# The minimum direct gap, density, volume per atom and effective electron mass of crystals that contain sulfur

Here we collect calculated values of the minimum direct gap, density, volume per atom and effective electron mass for 7 crystals that contain sulfur. Every value comes from LDA calculations run in CP2K 2026.2.

```
crystal      structure  minimum direct gap (eV)  density (g/cm³)  volume per atom (Å³)  electron mass (mₑ)
Mo2Se3S           P3m1                     0.93              6.7                 18.95               0.640
CdPbSeS           Pmm2                     1.10              5.9                 30.25               0.409
MgPbSeS           Pmm2                     1.40              4.9                 29.23               0.401
ZrSO            P4/nmm                     0.61              5.9                 13.13               0.392
MgS             P6_3mc                     3.08              2.1                 22.42               0.235
Mg5HgS6           P3m1                     1.23              3.1                 22.84               0.194
Mg3Cd2Se2S3        R3m                     1.59              3.7                 24.52               0.159
```

The effective electron mass and the density tend to rise together: a larger effective electron mass mostly goes with a higher density. The trend does not hold for MgS and Mg3Cd2Se2S3. Although the effective electron mass of MgS is larger (0.235 mₑ against 0.159 mₑ), its density of 2.1 g/cm³ is lower than the 3.7 g/cm³ of Mg3Cd2Se2S3. The 4 crystals that contain magnesium have a mean effective electron mass of 0.247 mₑ, the others a mean of 0.480 mₑ. Of the crystals listed, Mo2Se3S has the largest effective electron mass (0.640 mₑ) and Mg3Cd2Se2S3 the smallest (0.159 mₑ).